For 8 point defects in crystals that contain cadmium, the change in volume per atom and distance to the site's neighbours were calculated with PBEsol using GPAW, and the results are collected below.

| crystal | crystal structure | defect | change in volume (%) | mean distance to neighbours (Å) |
|---|---|---|---|---|
| SrCd | CsCl type | 25% In | 0.234 | 3.45 |
| CdPbTe2 | R-3m | Cl-doped, cell of 28 atoms | 0.266 | 3.19 |
| CdHg2Te3 | C2 | 8.33% Bi | 0.067 | 2.80 |
| MgCd4Te4Se | Cm | 25% Sb | -0.570 | 2.78 |
| MgCd2Hg3Te6 | P3m1 | 11.1% Au | -1.121 | 2.71 |
| Cd4Se3S | Pm | 16.7% As | -0.418 | 2.58 |
| ZnCd2Se3 | P3m1 | Li-doped, cell of 36 atoms | 0.071 | 2.57 |
| Ba3CdF8 | Pm | Lu-doped, cell of 24 atoms | 1.544 | 2.53 |

MgCd2Hg3Te6 with 11.1% Au sits at the bottom of the change in volume per atom range with -1.121 %, and Lu-doped Ba3CdF8 at the top with 1.544 %. No clear trend connects change in volume per atom with distance to the site's neighbours in this set.